**Calculated Fermi velocity and density of states near the Fermi level of crystals of space group R-3m**

Calculations with PBEsol in Elk were carried out for 10 crystals of space group R-3m. The resulting Fermi velocity and density of states near the Fermi level are summarized in the table. Prior to these calculations, the structures were relaxed with r2SCAN. The column of mean atomic masses is given by the formula of each crystal rather than by the calculations.

| crystal | mean atomic mass (u) | mean Fermi velocity (×10⁵ m/s) | DOS within 0.2 eV of the Fermi level (states/eV per atom) |
|---|---|---|---|
| AlP | 29 | 14.15 | 0.433 |
| Ca2N | 31 | 4.63 | 0.300 |
| ZrNbC2 | 52 | 6.26 | 0.322 |
| ZrMoN2 | 54 | 4.91 | 0.526 |
| Zr2C | 65 | 3.79 | 0.548 |
| Mo2N | 69 | 4.03 | 0.575 |
| SiSn | 73 | 4.45 | 0.225 |
| TaMoSi2 | 83 | 3.73 | 0.906 |
| GaInSb2 | 107 | 8.84 | 0.592 |
| Hf2C | 123 | 3.79 | 0.583 |

The highest density of states near the Fermi level in the table is found for TaMoSi2 (0.906 states/eV per atom), and the lowest density of states near the Fermi level for SiSn (0.225 states/eV per atom). Crystals with a higher density of states near the Fermi level tend to have a higher mean atomic mass as well.

An exception to this tendency is provided by AlP and SiSn: AlP has the higher density of states near the Fermi level of the two (0.433 states/eV per atom against 0.225 states/eV per atom), yet its mean atomic mass (29 u) is lower than that of SiSn (73 u). A mean density of states near the Fermi level of 0.669 states/eV per atom is obtained for the 3 crystals that contain molybdenum, and one of 0.429 states/eV per atom for the rest.